The surface energy and density of states near the Fermi level shown here for 9 films with (001) faces come from r2SCAN calculations run in GPAW 26.7.0.

<table>
<tr><th>crystal</th><th>crystal structure</th><th>film</th><th>surface energy (J/m²)</th><th>DOS within 0.2 eV of the Fermi level (states/eV per atom)</th></tr>
<tr><td>YSb(001)</td><td>rock salt</td><td>9.2 Å</td><td>0.6</td><td>0.09</td></tr>
<tr><td>MoO2(001)</td><td>P4_2/mnm</td><td>4.0 Å</td><td>1.6</td><td>0.26</td></tr>
<tr><td>NiB(001)</td><td>Cmcm</td><td>10.4 Å</td><td>2.7</td><td>0.27</td></tr>
<tr><td>YSe(001)</td><td>rock salt</td><td>5.7 Å</td><td>0.4</td><td>0.38</td></tr>
<tr><td>Al(001)</td><td>fcc</td><td>6.0 Å</td><td>1.1</td><td>0.41</td></tr>
<tr><td>TiNbN2(001)</td><td>I4_1/amd</td><td>10.7 Å</td><td>1.4</td><td>0.43</td></tr>
<tr><td>Ge(001)</td><td>Pm-3m</td><td>10.8 Å</td><td>0.4</td><td>0.45</td></tr>
<tr><td>VC(001)</td><td>rock salt</td><td>16.5 Å</td><td>1.3</td><td>0.56</td></tr>
<tr><td>TiCu2(001)</td><td>Cmcm</td><td>10.9 Å</td><td>1.8</td><td>0.62</td></tr>
</table>

There is no clear connection between the density of states near the Fermi level and the surface energy for these crystals.